This table covers 9 point defects in crystals that contain lithium and gives maximum shift of a host atom and outward shift of the neighbours for each. The values come from PBEsol calculations run in VASP 6.6.1.

\begin{tabular}{lrrrr}
\hline
crystal & crystal structure & defect & max. shift of a host atom (Å) & mean outward shift of neighbours (Å) \\
\hline
Li2AlAg & F-43m & Al-on-Li antisite (next to 4 Al and 4 Li), cell of 32 atoms & 0.0 & 0.02 \\
LiHg & CsCl type & Hg vacancy, cell of 31 atoms & 0.1 & -0.07 \\
LiAlO2 & R-3m & Li vacancy, cell of 51 atoms & 0.1 & 0.05 \\
Li3Au & Fm-3m & Li-on-Au antisite, cell of 32 atoms & 0.1 & 0.10 \\
Li2TaNbO6 & R3 & Ta-on-Li antisite (site 2 of 2), cell of 40 atoms & 0.2 & -0.03 \\
Li3Ag & Fm-3m & Ag vacancy, cell of 31 atoms & 0.2 & -0.05 \\
SrLi4Se2I2 & P4/mmm & Se vacancy, cell of 35 atoms & 0.2 & -0.09 \\
Li3BS3 & Pnma & S vacancy (site 1 of 2), cell of 27 atoms & 0.4 & -0.26 \\
KLiBi2O6 & R3 & Li-on-Bi antisite (site 2 of 2), cell of 30 atoms & 1.5 & -0.36 \\
\hline
\end{tabular}

No crystal in the table exceeds the Li-on-Au antisite in Li3Au in outward shift of the neighbours, at 0.10 Å. None falls below the Li-on-Bi antisite in KLiBi2O6, at -0.36 Å. Sort the rows by outward shift of the neighbours, and the maximum shift of a host atom mostly falls. The Li-on-Au antisite in Li3Au breaks the tendency. With 0.10 Å, its outward shift of the neighbours is larger than the 0.02 Å of the Al-on-Li antisite in Li2AlAg. Its maximum shift of a host atom of 0.1 Å is larger than the 0.0 Å of the Al-on-Li antisite in Li2AlAg. Here too the tendency fails. The outward shift of the neighbours of the Ta-on-Li antisite in Li2TaNbO6 (-0.03 Å) is larger than that of the Hg vacancy in LiHg (-0.07 Å), but the maximum shift of a host atom of the Ta-on-Li antisite in Li2TaNbO6 (0.2 Å) is larger than that of the Hg vacancy in LiHg (0.1 Å).